## Computed Fermi velocity and density of states near the Fermi level of selected crystals of two elements

For 19 crystals of two elements, Fermi velocity and density of states near the Fermi level were computed at the LDA level using GPAW 26.7.0 and are summarized in the table. All structures had been relaxed with PBE+D3(BJ) prior to these calculations. The mean atomic masses listed are formula-based values, not calculation results.

```
crystal            mean Fermi velocity (×10⁵ m/s)  mean atomic mass (u)  DOS within 0.2 eV of the Fermi level (states/eV per atom)
GaSe (NiAs type)                              8.9                  74.3                                                      0.277
WGe2 (I4/mmm)                                 4.7                 109.7                                                      0.293
HfSe2 (fluorite)                              5.6                 112.1                                                      0.308
Al2Cu (I4/mmm)                               11.5                  39.2                                                      0.345
In2Cu (I4/mmm)                               12.3                  97.7                                                      0.354
GaSe (rock salt)                             10.2                  74.3                                                      0.397
PtBi2 (I4/mmm)                                7.8                 204.3                                                      0.437
TiTe2 (CdI2 type)                             4.5                 101.0                                                      0.466
MoN (NiAs type)                               6.9                  55.0                                                      0.467
MoN (I4/mmm)                                  4.7                  55.0                                                      0.473
FeS (P4/nmm)                                  3.2                  44.0                                                      0.531
CuBi2 (I4/mmm)                                8.6                 160.5                                                      0.540
MoN (WC type)                                 6.3                  55.0                                                      0.543
WP2 (I4/mmm)                                  6.8                  81.9                                                      0.557
CuSe (P4/nmm)                                 4.8                  71.3                                                      0.670
FeTe (P4/nmm)                                 2.8                  91.7                                                      0.858
CuCl2 (fluorite)                              1.9                  44.8                                                      1.478
CoI2 (P4/mmm)                                 2.3                 104.2                                                      1.896
CuCl2 (R-3m)                                  1.4                  44.8                                                      1.934
```

Crystals with a higher density of states near the Fermi level tend to have a lower Fermi velocity. For CuBi2 and WGe2 the trend does not hold: CuBi2 has the higher density of states near the Fermi level (0.540 states/eV per atom, 0.293 states/eV per atom for WGe2), and its Fermi velocity of 8.6 ×10⁵ m/s is higher than the 4.7 ×10⁵ m/s of WGe2. In2Cu has the highest Fermi velocity in the table (12.3 ×10⁵ m/s), and CuCl2 (R-3m) has the lowest Fermi velocity (1.4 ×10⁵ m/s).